### Volume per atom and density of crystals of four elements

Using PET-OMAD-S+D3(BJ) in UPET 0.3.1, we obtained the volume per atom and density of 10 crystals of four elements. The table shows them. Mean atomic masses are taken from the formula alone.

| crystal | structure | mean atomic mass (u) | volume per atom (Å³) | density (g/cm³) |
|---|---|---|---|---|
| KSi2BO6 | P2_12_12_1 | 20.2 | 11.943 | 2.810 |
| Na2CaV4O12 | P4/nbm | 25.4 | 13.448 | 3.131 |
| Y2GaInO6 | P-6m2 | 45.8 | 12.972 | 5.867 |
| Ba2CaMoO6 | I4/m | 50.7 | 14.198 | 5.926 |
| Si3Ge3SnC | Cm | 54.1 | 18.767 | 4.788 |
| Cs2NaYCl6 | Fm-3m | 59.0 | 28.763 | 3.409 |
| K4I2BrCl | P2_1/m | 65.7 | 35.063 | 3.111 |
| WMo3Se4S4 | Pm | 76.3 | 17.602 | 7.200 |
| AlGaInSb3 | Imm2 | 96.1 | 29.595 | 5.394 |
| Cs2LuAgI6 | Fm-3m | 131.0 | 38.807 | 5.606 |

The volume per atom ranges from 11.943 Å³ for KSi2BO6 to 38.807 Å³ for Cs2LuAgI6. Crystals with a higher mean atomic mass tend to have a larger volume per atom. WMo3Se4S4 and Cs2NaYCl6 go against this trend. The mean atomic mass of WMo3Se4S4 is higher (76.3 u against 59.0 u). Yet its volume per atom is smaller: 17.602 Å³ against 28.763 Å³.